I ran PBE calculations in ABINIT 10.8.3 for 11 crystals that contain aluminium, and the table collects their effective electron mass, minimum direct gap, formation energy and effective hole mass.

| crystal | electron mass (mₑ) | minimum direct gap (eV) | formation energy (eV/atom) | hole mass (mₑ) |
|---|---|---|---|---|
| AlGa6As5P2 (Cm) | 0.048 | 0.700 | −0.39 | 0.1 |
| AlGa3In4N8 (Pm) | 0.074 | 0.436 | −0.23 | 0.2 |
| Sc3Al3Ga2N8 (P3m1) | 0.297 | 2.630 | −1.20 | 0.6 |
| Al2Ga2GeO8 (Cm) | 0.324 | 2.775 | −2.21 | 3.1 |
| Al5As3P2 (R3m) | 0.329 | 2.029 | −0.54 | 0.3 |
| Al4AsP3 (R3m) | 0.330 | 2.255 | −0.59 | 0.3 |
| Al3GaB2P6 (Cm) | 0.337 | 0.710 | −0.34 | 0.4 |
| Al4C3 (R-3m) | 0.347 | 1.985 | −0.15 | 0.7 |
| Sc5Al3N8 (P3m1) | 0.360 | 3.027 | −1.51 | 6.8 |
| AlGa4P5 (I-4m2) | 0.362 | 1.618 | −0.47 | 0.2 |
| LuSc2AlO6 (R3) | 1.939 | 4.470 | −3.31 | 2.0 |

I see a general tendency for a higher formation energy to go with a smaller minimum direct gap. One case against the trend: for Al4C3 the formation energy is −0.15 eV/atom and the minimum direct gap is 1.985 eV, for AlGa6As5P2 the formation energy is −0.39 eV/atom and the minimum direct gap is 0.700 eV. The higher formation energy here comes with the larger minimum direct gap. For the crystals that contain scandium, 3 in all, the formation energy averages −2.01 eV/atom. For the remaining ones it averages −0.61 eV/atom.